# Calculated elastic constant C11 and longitudinal speed of sound for crystals that contain manganese

Calculations with MACE-MPA-0 in MACE 0.3.16 gave the elastic constant C11 and longitudinal speed of sound of 17 crystals that contain manganese shown in the table.

\begin{tabular}{lrrr}
\hline
crystal & structure & C11 (GPa) & longitudinal speed of sound (km/s) \\
\hline
LaMg2Mn & P4/mmm & 47 & 3.79 \\
TiMnAsP & P3m1 & 100 & 4.91 \\
Mn2AlGaIn2 & P4mm & 103 & 3.86 \\
NaMnF3 & cubic perovskite & 116 & 5.68 \\
La4MnFe3Si4 & P-4m2 & 130 & 3.72 \\
Mn3Cu5Ag2 & P4/mmm & 143 & 4.19 \\
MnAlFeAu & F-43m & 168 & 4.56 \\
Li2Ta3MnO8 & R3m & 189 & 4.23 \\
Mn2N & P-31m & 209 & 5.48 \\
Mn2Al & I4/mmm & 249 & 6.37 \\
Ti2MnAl2FeNi2 & P-4m2 & 267 & 6.34 \\
MnFeCo2Ni4 & P-4m2 & 274 & 6.10 \\
MnNi4Cu3 & I4/mmm & 281 & 5.51 \\
MnCoNi6 & P4/mmm & 285 & 6.17 \\
Mn3AlC & Pm-3m & 299 & 7.02 \\
Mn8CN & Fm-3m & 326 & 6.20 \\
MnFe2Ni9 & P-3m1 & 361 & 6.31 \\
\hline
\end{tabular}

Crystals with a higher longitudinal speed of sound tend to have a higher elastic constant C11. One exception: longitudinal speed of sound is 5.68 km/s for NaMnF3 and 4.23 km/s for Li2Ta3MnO8, while elastic constant C11 is 116 GPa for NaMnF3 and 189 GPa for Li2Ta3MnO8, so the elastic constant C11 of NaMnF3 is lower despite its higher longitudinal speed of sound. Among the crystals listed, elastic constant C11 is highest for MnFe2Ni9 and lowest for LaMg2Mn, with 361 GPa and 47 GPa respectively.